### Minimum direct gap and effective electron mass of crystals of space group C2/m: calculated values

We consider 11 crystals of space group C2/m. For each of them, minimum direct gap and effective electron mass were calculated with PBEsol, using SIESTA 5.4.2.

```
crystal    minimum direct gap (eV)  electron mass (mₑ)
MgZn4O5                      1.817               0.215
Sc6AlInN8                    0.483               0.272
Al3InN4                      2.051               0.332
Al2O3                        4.771               0.376
Sc4AlInN6                    1.591               0.388
ScInO3                       2.771               0.419
ScGaO3                       3.326               0.430
Na2LaYO4                     4.045               0.446
Na5LiF6                      6.353               0.580
ScAl3N4                      2.821               0.712
ScAlO3                       4.305               1.287
```

The largest effective electron mass in the table belongs to ScAlO3, at 1.287 mₑ. The smallest belongs to MgZn4O5, at 0.215 mₑ. There is a general trend between the effective electron mass and the minimum direct gap. It is not strict, but a larger effective electron mass mostly means a larger minimum direct gap.

ScAl3N4 and Al2O3 run against this tendency. Although ScAl3N4 has the larger effective electron mass (0.712 mₑ, compared with 0.376 mₑ for Al2O3), its minimum direct gap of 2.821 eV is smaller than the 4.771 eV of Al2O3. Look at ScAlO3 1.287 mₑ, ScGaO3 0.430 mₑ, ScInO3 0.419 mₑ. The crystals differ only in one element, which descends its group. The effective electron mass decreases throughout.